**The product of resistivity and mean free path and bulk modulus of crystals that contain hafnium**

Using r2SCAN calculations run in the unnamed plane-wave code, the product of resistivity and mean free path and bulk modulus were determined for 14 crystals that contain hafnium. The results are shown below.

| crystal | resistivity × mean free path (×10⁻¹⁶ Ω m²) | bulk modulus (GPa) |
|---|---|---|
| HfVWC2 (R3m) | 15.7 | 250.52 |
| Hf2WCN2 (P3m1) | 12.3 | 286.72 |
| HfVMoC2 (R3m) | 17.2 | 235.58 |
| Hf2TaC3 (P-3m1) | 14.0 | 276.70 |
| HfTi2C3 (I4/mmm) | 28.8 | 249.47 |
| Hf2C (CdI2 type) | 13.7 | 148.16 |
| HfRuN (P3m1) | 10.1 | 216.07 |
| Hf2TiSi3 (P-3m1) | 38.7 | 119.01 |
| HfTi2C2N (I4mm) | 12.9 | 260.22 |
| HfNbN (P3m1) | 29.9 | 225.11 |
| HfWSi (P3m1) | 22.2 | 161.45 |
| ZrHfCN (P4/mmm) | 11.5 | 257.11 |
| HfTiSi4 (F222) | 12.2 | 142.74 |
| HfWC (P3m1) | 57.1 | 249.36 |

Comparing the bulk modulus with the product of resistivity and mean free path across the table reveals no clear trend. Although the bulk modulus of HfVWC2 (250.52 GPa) is close to that of HfWC (249.36 GPa), the product of resistivity and mean free path is 15.7 ×10⁻¹⁶ Ω m² for the one and 57.1 ×10⁻¹⁶ Ω m² for the other.